# Point defects in crystals that contain germanium, maximum atomic spin moment, maximum gap near the Fermi level, distance to the site's neighbours and substitution energy

The maximum atomic spin moment, maximum gap near the Fermi level, distance to the site's neighbours and substitution energy in this table come from PBEsol calculations in the unnamed plane-wave code and cover 8 point defects in crystals that contain germanium.

| crystal | crystal structure | defect | max. spin moment of an atom (μB) | max. gap near the Fermi level (eV) | mean distance to neighbours (Å) | substitution energy (eV) |
|---|---|---|---|---|---|---|
| MgGeN2 | R-3m | C-doped, cell of 28 atoms | 0.3 | 1.795 | 2.146 | 3.8 |
| La2MgGeO6 | R-3 | In-doped, cell of 40 atoms | 0.1 | 4.354 | 2.099 | 3.7 |
| Si2GeO6 | C2 | Bi-doped, cell of 36 atoms | 0.1 | 3.139 | 2.088 | 3.7 |
| GeNi2O4 | spinel | Cr-doped, cell of 28 atoms | 2.5 | 0.456 | 1.995 | -1.9 |
| CaTiGeO5 | C2/c | V-doped, cell of 32 atoms | 0.8 | 2.205 | 1.935 | 2.3 |
| Ca4GeN4 | P2_1/c | Al-doped, cell of 36 atoms | 0.1 | 1.361 | 1.920 | -0.1 |
| GeO2 | Pbcn | V-doped, cell of 24 atoms | 0.8 | 1.710 | 1.915 | -1.7 |
| Ge3N4 | P31c | V-doped, cell of 28 atoms | 0.7 | 1.636 | 1.850 | -0.7 |

- The highest substitution energy in the table belongs to C-doped MgGeN2 (3.8 eV), the lowest to Cr-doped GeNi2O4 (-1.9 eV).
- Where the maximum gap near the Fermi level is larger, the substitution energy is usually higher too.
- V-doped GeO2 does not fit the trend. Compared with Al-doped Ca4GeN4, its maximum gap near the Fermi level is larger (1.710 eV against 1.361 eV), while its substitution energy is lower (-1.7 eV against -0.1 eV).